Each of the 10 films that contain aluminium below appears with its electron affinity, band gap and ionisation energy. The values come from calculations with HSE06@PBE in GPAW. A prior relaxation with r2SCAN supplies the crystal structures for these calculations.

| crystal | crystal structure | film | electron affinity (eV) | band gap (eV) | ionisation energy (eV) |
|---|---|---|---|---|---|
| AlIn2Sb2As(010) | Imm2 | 6.6 Å | 4.27 | 0.79 | 5.06 |
| AlGa2Sb3(11-20) | P3m1 | 4.4 Å | 3.53 | 1.70 | 5.24 |
| Al2SbP(11-20) | P3m1 | 10.2 Å | 3.69 | 1.56 | 5.25 |
| AlIn2As3(010) | Imm2 | 12.6 Å | 3.77 | 1.50 | 5.27 |
| Al2GaInSb2P2(010) | Cm | 4.1 Å | 3.39 | 2.27 | 5.66 |
| Al2CO(11-20) | P-6m2 | 6.9 Å | 2.56 | 3.30 | 5.87 |
| Al2GaB3N6(10-10) | P31m | 8.6 Å | 2.12 | 3.91 | 6.03 |
| AlInTl2Se4(100) | I-42m | 4.0 Å | 4.41 | 1.67 | 6.08 |
| AlAgO2(010) | Pna2_1 | 10.3 Å | 4.89 | 2.23 | 7.11 |
| Al2O3(100) | C2/m | 5.8 Å | 2.16 | 6.18 | 8.34 |

Of all entries, AlAgO2(010) shows the largest electron affinity (4.89 eV), while Al2GaB3N6(10-10) shows the smallest (2.12 eV). On the whole, the electron affinity falls as the band gap rises: where the band gap is larger, the electron affinity is mostly smaller. Compare AlAgO2(010) with Al2SbP(11-20): the band gap of AlAgO2(010), 2.23 eV, exceeds that of Al2SbP(11-20), 1.56 eV, yet the electron affinity of AlAgO2(010), 4.89 eV, is larger than the 3.69 eV of Al2SbP(11-20). We also find the reverse behaviour for AlInTl2Se4(100) and AlIn2As3(010): the band gap of AlInTl2Se4(100) (1.67 eV) is larger than that of AlIn2As3(010) (1.50 eV), but the electron affinity of AlInTl2Se4(100) (4.41 eV) is larger than that of AlIn2As3(010) (3.77 eV). With almost equal band gap (2.27 eV for Al2GaInSb2P2(010), 2.23 eV for AlAgO2(010)), the two crystals still reach quite different values of electron affinity, 3.39 eV and 4.89 eV.